# Work function, surface energy and density of states near the Fermi level of films with (001) faces

Listed below are 6 films with (001) faces with their work function, surface energy and density of states near the Fermi level, all calculated with PBE using PySCF.

```
crystal,crystal structure,film,work function (eV),surface energy (J/m²),DOS within 0.2 eV of the Fermi level (states/eV per atom)
InTe(001),rock salt,12.6 Å,4.510,0.16,0.4
In(001),I4/mmm,13.9 Å,3.945,0.36,0.5
AlAs(001),rock salt,8.0 Å,5.017,0.51,0.6
ScSb(001),rock salt,8.8 Å,4.321,0.56,0.2
HfN(001),rock salt,11.3 Å,2.284,1.62,0.3
Ta(001),bcc,10.0 Å,3.795,2.53,0.9
```

The work function tends to fall as the surface energy rises across the table. Compared with InTe(001), AlAs(001) goes against the tendency. Its surface energy is higher (0.51 J/m² against 0.16 J/m²), but its work function is larger (5.017 eV against 4.510 eV). The highest surface energy in the table belongs to Ta(001), at 2.53 J/m², and the lowest to InTe(001), at 0.16 J/m².